**Calculated values for gallium vacancies, outward shift of the neighbours and defect formation energy**

For 14 gallium vacancies we calculated the outward shift of the neighbours and defect formation energy with PBE, using VASP. The results are collected in the table below.

```
crystal	crystal structure	defect	mean outward shift of neighbours (Å)	defect formation energy (eV)
ZnGa2Te4	I-4	Ga vacancy (site 2 of 2), cell of 34 atoms	-0.49	2.015
Ga5InN6	P3m1	Ga vacancy (site 2 of 5), cell of 35 atoms	0.24	6.992
AlGa3InN5	Cm	Ga vacancy (site 1 of 3), cell of 29 atoms	0.23	6.919
AlGa4As5	R3m	Ga vacancy (site 1 of 4), cell of 29 atoms	-0.23	3.232
Al3Ga3As5N	Pmm2	Ga vacancy (site 1 of 3), cell of 23 atoms	0.05	3.173
Al2GaAs2P	P3m1	Ga vacancy, cell of 23 atoms	-0.14	3.343
YScGaN3	P3m1	Ga vacancy, −3% biaxial strain in the (0001) plane, cell of 23 atoms	0.12	5.649
AlGaPN	P3m1	Ga vacancy, cell of 35 atoms	0.27	2.965
Ga6Sb2As3P	Pmm2	Ga vacancy (site 3 of 6), cell of 23 atoms	-0.14	3.184
GaAs	zinc blende	Ga vacancy, cell of 31 atoms	-0.21	2.598
Ga3As2P	P3m1	Ga vacancy (site 6 of 6), cell of 35 atoms	-0.26	3.150
Ga2InN3	P6_3mc	Ga vacancy (site 1 of 2), cell of 35 atoms	0.37	6.459
AlGa3Sb2As2	Pmm2	Ga vacancy (site 2 of 3), cell of 31 atoms	-0.29	2.268
GaInSb2	R3m	Ga vacancy, cell of 27 atoms	-0.29	2.303
```

- Of the crystals listed, the Ga vacancy in Ga2InN3 has the largest outward shift of the neighbours (0.37 Å) and the Ga vacancy in ZnGa2Te4 has the smallest outward shift of the neighbours (−0.49 Å).
- Sorting by outward shift of the neighbours and by defect formation energy gives broadly similar orders, since crystals with a larger outward shift of the neighbours tend to have a higher defect formation energy.
- A counterexample: the Ga vacancy in AlGaPN (outward shift of the neighbours 0.27 Å, defect formation energy 2.965 eV) and the Ga vacancy in Al2GaAs2P (outward shift of the neighbours −0.14 Å, defect formation energy 3.343 eV). The outward shift of the neighbours of the Ga vacancy in AlGaPN is larger, yet its defect formation energy is lower.
- For the 6 crystals that contain nitrogen, the mean outward shift of the neighbours comes to 0.21 Å. For all others it comes to −0.26 Å.

We consider neutral defects only, and the energies assume atoms are exchanged with the pure elements.